This table lists the distance to the site's neighbours, substitution energy and change in volume per atom of 18 chlorine-doped crystals. All values were calculated with SevenNet-0 in SevenNet 0.13.0.

| crystal | crystal structure | defect | mean distance to neighbours (Å) | substitution energy (eV) | change in volume (%) |
|---|---|---|---|---|---|
| ZrB2 | P6/mmm | Cl-doped, cell of 24 atoms | 1.92 | 4.320 | 2.35 |
| YScSiO5 | C2 | Cl-doped, cell of 32 atoms | 2.09 | 4.189 | 2.32 |
| CuO | P4_2/mmc | Cl-doped, cell of 32 atoms | 2.18 | 1.330 | 2.70 |
| ReO3 | ReO3 type | Cl-doped, cell of 32 atoms | 2.23 | 2.343 | -0.08 |
| ZnSiO3 | C2/m | Cl-doped, cell of 30 atoms | 2.35 | 3.054 | 4.20 |
| Hf3TiC2N2 | P4mm | Cl-doped, cell of 32 atoms | 2.47 | 2.197 | 2.37 |
| Ba2SrZr2SnO9 | Cmmm | Cl-doped, cell of 30 atoms | 2.49 | 2.851 | 4.55 |
| Zr6CN3 | R3 | Cl-doped, cell of 40 atoms | 2.51 | 1.669 | 1.66 |
| BaZrO3 | I4/mcm | Cl-doped, cell of 30 atoms | 2.54 | 2.961 | 3.60 |
| TaNb3O8 | Cmmm | Cl-doped, cell of 24 atoms | 2.55 | 2.426 | 4.23 |
| MgZn2HgS4 | P3m1 | Cl-doped, cell of 32 atoms | 2.72 | -0.646 | 0.74 |
| Zr2Sn2Se3S5 | Cm | Cl-doped, cell of 24 atoms | 2.79 | -0.821 | 1.21 |
| Ca3PbF8 | Pm-3m | Cl-doped, cell of 24 atoms | 2.83 | 2.814 | 4.89 |
| ZrSe2 | Pca2_1 | Cl-doped, cell of 24 atoms | 2.84 | -0.388 | 0.49 |
| Ba2I2O | Ibam | Cl-doped, cell of 50 atoms | 3.02 | 0.382 | 1.97 |
| Mg2SnPb3S6 | P3m1 | Cl-doped, cell of 36 atoms | 3.12 | -0.718 | 1.16 |
| PbS | rock salt | Cl-doped, cell of 32 atoms | 3.16 | -0.819 | 1.49 |
| Pb2SeS | R-3m | Cl-doped, cell of 28 atoms | 3.23 | -0.899 | 1.11 |

A rough rule holds in this set. A higher substitution energy tends to come with a smaller distance to the site's neighbours. Treat it as a tendency only. The trend does not hold for every pair. Compare Cl-doped BaZrO3 with Cl-doped CuO. The substitution energy of Cl-doped BaZrO3 is 2.961 eV, that of Cl-doped CuO is 1.330 eV. But the distance to the site's neighbours of Cl-doped BaZrO3 is larger, at 2.54 Å against 2.18 Å.